# Crystals that contain tellurium: calculated effective electron mass, volume per atom and effective hole mass

We calculated the effective electron mass, volume per atom and effective hole mass of 11 crystals that contain tellurium with r2SCAN+D3(BJ) in VASP. The results are collected in the table.

<table>
<tr><th>crystal</th><th>structure</th><th>electron mass (mₑ)</th><th>volume per atom (Å³)</th><th>hole mass (mₑ)</th></tr>
<tr><td>MoTeS</td><td>R3m</td><td>0.62</td><td>21.06</td><td>0.89</td></tr>
<tr><td>Mg2Ga2Te2S3</td><td>P-3m1</td><td>0.30</td><td>23.72</td><td>0.29</td></tr>
<tr><td>Ga4TeSeS2</td><td>P3m1</td><td>0.19</td><td>24.31</td><td>0.27</td></tr>
<tr><td>BiSb5Te3Se4S2</td><td>P1</td><td>0.14</td><td>28.63</td><td>0.47</td></tr>
<tr><td>GaTeCl</td><td>Pnnm</td><td>0.48</td><td>28.76</td><td>0.37</td></tr>
<tr><td>Bi4Sb4Te5SeS6</td><td>Pm</td><td>0.34</td><td>28.79</td><td>1.41</td></tr>
<tr><td>GaInTeSe</td><td>P-6m2</td><td>0.12</td><td>30.04</td><td>0.21</td></tr>
<tr><td>Bi6Te3Se4S2</td><td>C2/m</td><td>0.17</td><td>30.27</td><td>0.40</td></tr>
<tr><td>BiSbTe2Se</td><td>R3m</td><td>0.10</td><td>31.83</td><td>0.14</td></tr>
<tr><td>BiSbTe2Se</td><td>Cm</td><td>0.18</td><td>31.86</td><td>0.25</td></tr>
<tr><td>GaIn3Te4</td><td>Pm</td><td>0.12</td><td>34.45</td><td>0.18</td></tr>
</table>

The volume per atom ranges from 21.06 Å³ for MoTeS to 34.45 Å³ for GaIn3Te4. The effective electron mass and the volume per atom tend to run in opposite directions: a larger effective electron mass usually comes with a smaller volume per atom. BiSbTe2Se (Cm) and GaInTeSe run against this tendency. The effective electron mass is 0.18 mₑ for BiSbTe2Se (Cm) and 0.12 mₑ for GaInTeSe, but the volume per atom of BiSbTe2Se (Cm), 31.86 Å³, is larger than that of GaInTeSe, 30.04 Å³. Averaged over the 6 crystals that contain sulfur, the volume per atom is 26.13 Å³, compared with 31.39 Å³ for the rest.